Table of mean nearest-neighbour distance and minimum optical phonon frequency, calculated with N12 in VASP, covering 8 crystals of four elements.

<table>
<tr><th>crystal</th><th>mean nearest-neighbour distance (Å)</th><th>min. optical phonon at Γ (cm⁻¹)</th></tr>
<tr><td>CuBC4N4 (P-43m)</td><td>1.2664</td><td>102</td></tr>
<tr><td>Mg2ZnCdO4 (R-3m)</td><td>2.1324</td><td>97</td></tr>
<tr><td>Cu2ZnSnS4 (I-42m)</td><td>2.3099</td><td>79</td></tr>
<tr><td>MgCu2GeSe4 (I-42m)</td><td>2.4181</td><td>56</td></tr>
<tr><td>AlCd2AgSe4 (I-42m)</td><td>2.4836</td><td>37</td></tr>
<tr><td>Sr2ZnBiP (P2_1/m)</td><td>2.6239</td><td>34</td></tr>
<tr><td>In3AgP2Te2 (P-4m2)</td><td>2.6303</td><td>26</td></tr>
<tr><td>KIn3P2Te2 (P-4m2)</td><td>2.7119</td><td>18</td></tr>
</table>

Listing by minimum optical phonon frequency and listing by mean nearest-neighbour distance give the same sequence read in opposite directions. Range of mean nearest-neighbour distance: from 1.2664 Å for CuBC4N4 up to 2.7119 Å for KIn3P2Te2.